What follows is a table of density, mean nearest-neighbour distance and band gap for 18 crystals that contain gallium, computed with r2SCAN in VASP.

| crystal | structure | density (g/cm³) | mean nearest-neighbour distance (Å) | band gap (eV) |
|---|---|---|---|---|
| TiGa | CsCl type | 6.24 | 2.729 | 0.000 |
| GaAu2 | I4/mmm | 15.03 | 2.787 | 0.000 |
| Zn2GaCuSe4 | R3m | 5.30 | 2.407 | 0.000 |
| AlGa3In2Sb5As | Cm | 5.32 | 2.629 | 0.000 |
| CaGa2 | P6/mmm | 4.35 | 2.730 | 0.000 |
| NaGaSi | P4/nmm | 3.24 | 2.750 | 0.000 |
| AlGaIn3Sb5 | Cm | 5.33 | 2.720 | 0.357 |
| Sc6AlGa2InN10 | Amm2 | 5.22 | 2.149 | 0.741 |
| MgGa2SiAs4 | I-4 | 4.42 | 2.423 | 0.931 |
| Ga2InN3 | C222 | 6.44 | 1.994 | 1.069 |
| Sc3Al3Ga2P8 | Cmm2 | 2.78 | 2.413 | 1.153 |
| AlGa2As3 | Cm | 4.75 | 2.454 | 1.244 |
| AlGaBP3 | P3m1 | 3.18 | 2.165 | 1.282 |
| AlGaH6 | Imma | 1.81 | 1.720 | 1.651 |
| GaAlN2 | P4/mmm | 5.85 | 2.067 | 1.707 |
| Al2GaInP4 | Amm2 | 3.48 | 2.384 | 1.716 |
| GaN | NiAs type | 7.22 | 2.128 | 1.851 |
| Li2AlGaO4 | Pc | 3.49 | 1.826 | 4.921 |

The density is highest for GaAu2 (15.03 g/cm³) and lowest for AlGaH6 (1.81 g/cm³). I could not find any clear connection between the band gap and the density in these crystals.